# Crystals of space group P2_1/c compared by band gaps

For this exercise we calculated the band gaps of 11 crystals of space group P2_1/c with rev-vdW-DF2, using Quantum ESPRESSO 7.5, and collected the results in the table. The column with the mean atomic mass comes straight from the formula, not from the calculations.

```
crystal	mean atomic mass (u)	band gap (eV)
InCl3	55.3	2.80
LiH2NO3	10.1	2.79
SnBr4	87.7	2.21
Sn3O4	60.0	2.06
Pb3O4	97.9	1.96
GeS2	45.6	1.94
As2S3	49.2	1.58
MoO3	36.0	1.57
PtI2	149.6	0.94
PdPtS4	71.6	0.33
ZnC2S4	31.1	0.00
```

The band gap is largest for InCl3, at 2.80 eV, and smallest for ZnC2S4, at 0.00 eV. Knowing the band gap of a crystal here tells us little about its mean atomic mass. The 4 crystals that contain sulfur have a mean band gap of 0.96 eV, the others one of 2.05 eV.